The table lists the minimum direct gap, ionisation energy and electron affinity of 8 films that contain copper, calculated with HSEsol in VASP. The calculations start from structures already relaxed with PBEsol.

\begin{tabular}{lrrrrr}
\hline
crystal & crystal structure & film & minimum direct gap (eV) & ionisation energy (eV) & electron affinity (eV) \\
\hline
YCuSO(11-20) & R3m & 11.4 Å & 2.59 & 4.73 & 2.144 \\
LuCuIN(11-20) & P3m1 & 3.7 Å & 2.79 & 5.00 & 2.207 \\
Sc2InCu3O6(11-20) & – & 10 Å, In at the surface & 2.10 & 5.09 & 3.060 \\
ScCuS2(11-20) & P3m1 & 9.3 Å & 2.16 & 5.58 & 3.531 \\
InCuSe2(110) & I-42d & 8.2 Å & 1.53 & 5.76 & 4.222 \\
GaCuO2(11-20) & P6\_3/mmc & 5.9 Å & 2.23 & 5.85 & 3.632 \\
Cu2O(111) & Pn-3m & 4.9 Å & 2.08 & 6.11 & 4.066 \\
CuAgO(100) & P4\_322 & 13.2 Å & 0.81 & 6.29 & 5.517 \\
\hline
\end{tabular}

Crystals with a larger electron affinity mostly have a higher ionisation energy as well. Compare InCuSe2(110) with GaCuO2(11-20): InCuSe2(110) has the larger electron affinity (4.222 eV versus 3.632 eV) but the lower ionisation energy (5.76 eV versus 5.85 eV).